Each of the 8 films with (110) faces in this table comes with its ionisation energy and mean nearest-neighbour distance, as calculated with PBEsol in VASP 6.6.1.

| crystal | crystal structure | film | ionisation energy (eV) | mean nearest-neighbour distance (Å) |
|---|---|---|---|---|
| AlSb(110) | zinc blende | 19.6 Å | 4.84 | 2.662 |
| RbInS2(110) | I-42d | 5.2 Å | 4.90 | 2.666 |
| InAs(110) | zinc blende | 8.8 Å | 4.92 | 2.621 |
| CsI(110) | – | 10 Å, Cs at the surface | 4.97 | 3.856 |
| InN(110) | zinc blende | 8.8 Å | 5.27 | 2.116 |
| ZnSe(110) | zinc blende | 10.0 Å | 5.66 | 2.404 |
| Li2SiO3(110) | Cmc2_1 | 9.3 Å | 5.83 | 1.702 |
| SnO2(110) | I4_1/amd | 4.3 Å | 6.42 | 1.981 |

CsI(110) has the largest mean nearest-neighbour distance in the table, at 3.856 Å, and Li2SiO3(110) the smallest, at 1.702 Å. Here mean nearest-neighbour distance and ionisation energy pull in opposite directions. Where the mean nearest-neighbour distance is larger, the ionisation energy is usually lower. Compare CsI(110) with AlSb(110). CsI(110) has a larger mean nearest-neighbour distance, 3.856 Å against 2.662 Å, and still its ionisation energy, at 4.97 eV, is higher than that of AlSb(110), at 4.84 eV.